**Crystals of space group Pmm2: density of states near the Fermi level and density**

For 14 crystals of space group Pmm2 we computed the density of states near the Fermi level and density with PBEsol in VASP 6.6.1, and the results are collected in the table.

```
crystal,DOS within 0.2 eV of the Fermi level (states/eV per atom),density (g/cm³)
Mn2Co3Pt3,1.5,14.337
TiMoSnC,1.1,6.577
ZrMoO6,1.0,3.801
TiCo2Ag,0.9,8.654
CuRuWMo,0.7,13.191
NbV3C2N2,0.7,6.659
ZrNbN2,0.5,7.783
AlCd3Ir3As,0.5,12.173
Ti2TaAl5,0.5,5.426
Al5NiCu2,0.4,4.857
CuAg5Bi2,0.4,11.009
BaMnTeS,0.3,5.211
In2Ag3Au3,0.3,13.081
GaC2N,0.1,5.385
```

We looked for a trend between the density and the density of states near the Fermi level here and found none worth stating. The density spans the range from 3.801 g/cm³ for ZrMoO6 to 14.337 g/cm³ for Mn2Co3Pt3.